Crystals that contain lithium compared by elastic constant C12, elastic constant C44 and elastic constant C11

Using the unnamed code with r2SCAN, we computed the elastic constant C12, elastic constant C44 and elastic constant C11 of 7 crystals that contain lithium. The table summarizes the results.

```
crystal          structure  C12 (GPa)  C44 (GPa)  C11 (GPa)
LiScRhSb             F-43m         92      83.38     166.50
LiLuRhSb             F-43m         85      75.16     160.66
LiTaO3    cubic perovskite         78      74.94     485.16
LiYRhSb              F-43m         77      65.25     157.19
Li2NbF6              P-31m         44      46.45      99.88
Li2ZrF6              P-31m         33      52.68     108.62
Li2HfF6              P-31m         33      53.24     110.70
```

In this set, the elastic constant C11 is highest for LiTaO3 (485.16 GPa) and lowest for Li2NbF6 (99.88 GPa). As the elastic constant C11 rises, the elastic constant C44 mostly rises too, though not in every case. Compare LiTaO3 and LiScRhSb: LiTaO3 has the higher elastic constant C11, 485.16 GPa against 166.50 GPa, yet its elastic constant C44 of 74.94 GPa is lower than the 83.38 GPa found for LiScRhSb.